Outward shift of the neighbours and defect formation energy of point defects in crystals that contain tin

The table lists outward shift of the neighbours and defect formation energy for 12 point defects in crystals that contain tin, calculated with SevenNet-0 in SevenNet.

```
crystal     crystal structure                                              defect  mean outward shift of neighbours (Å)  defect formation energy (eV)
Mg4SiSnO8               F-43m                 Sn-on-Mg antisite, cell of 28 atoms                                 0.149                         4.949
SiSnC2                   P3m1    C-on-Si antisite (site 3 of 3), cell of 36 atoms                                −0.290                         4.834
Si2GeSn3N8                 Pm   Sn-on-Si antisite (site 2 of 2), cell of 28 atoms                                 0.238                         3.194
MgZnSn2O6                  R3                 Sn-on-Zn antisite, cell of 40 atoms                                 0.190                         1.664
Si5Sn                    P2/m                        Sn vacancy, cell of 23 atoms                                −0.427                         1.441
Ge7Sn                    Amm2                        Sn vacancy, cell of 31 atoms                                −0.446                         0.942
SiSn                     Imm2   Sn-on-Si antisite (site 2 of 3), cell of 30 atoms                                 0.192                         0.370
CuPtSn2                 P-6m2                        Cu vacancy, cell of 31 atoms                                −0.084                         0.355
Si5Sn3                   Pmm2   Si-on-Sn antisite (site 1 of 3), cell of 32 atoms                                −0.190                        −0.008
SiGe5Sn2                 P3m1                 Ge-on-Si antisite, cell of 32 atoms                                 0.060                        −0.154
Si2GeSn3                 P3m1  Ge-on-Si antisite (next to 4 Sn), cell of 24 atoms                                 0.061                        −0.271
Si3Sn                    P3m1                 Si-on-Sn antisite, cell of 36 atoms                                −0.182                        −0.648
```

Defect formation energy: maximum 4.949 eV (the Sn-on-Mg antisite in Mg4SiSnO8), minimum −0.648 eV (the Si-on-Sn antisite in Si3Sn). Sorting by outward shift of the neighbours gives no clear pattern in defect formation energy. The energies given are for neutral defects, with the pure elements as the source and sink of exchanged atoms.